Ionisation energy and mean nearest-neighbour distance across a set of films with (110) faces

The table below lists the ionisation energy and mean nearest-neighbour distance of 11 films with (110) faces, all calculated with PBEsol in ABINIT 10.8.3.

```
crystal,crystal structure,film,ionisation energy (eV),mean nearest-neighbour distance (Å)
MgTe(110),–,"12 Å, Te at the surface",4.7,2.828
Mg3Te2Se(110),–,"12 Å, Se at the surface",4.6,2.732
Mg3Te2S(110),–,"12 Å, S at the surface",4.4,2.676
Zn2TeSe(110),–,"8 Å, Te at the surface",5.0,2.433
ZnSe(110),–,"10 Å, Se at the surface",5.6,2.401
Zn5Se3S2(110),–,"10 Å, S at the surface",5.7,2.343
GaP(110),zinc blende,9.6 Å,5.3,2.338
Zn2SeS(110),–,"8 Å, S at the surface",5.8,2.315
AlP(110),zinc blende,3.9 Å,6.0,2.292
Zn5Se3O2(110),–,"10 Å, O at the surface",5.3,2.173
Zn2SeO(110),–,"8 Å, O at the surface",5.5,2.086
```

Of the crystals in the table, AlP(110) has the highest ionisation energy, 6.0 eV, and Mg3Te2S(110) has the lowest, 4.4 eV. Compare the ionisation energy with the mean nearest-neighbour distance: where the first is higher, the second is usually smaller.

The tendency does not hold for Zn5Se3S2(110) and Zn5Se3O2(110). The ionisation energy of Zn5Se3S2(110) is higher, 5.7 eV against 5.3 eV, but its mean nearest-neighbour distance, 2.343 Å, is larger than that of Zn5Se3O2(110), 2.173 Å. Averaged over the 3 crystals that contain magnesium, the ionisation energy is 4.6 eV. For the remaining crystals the average is 5.5 eV.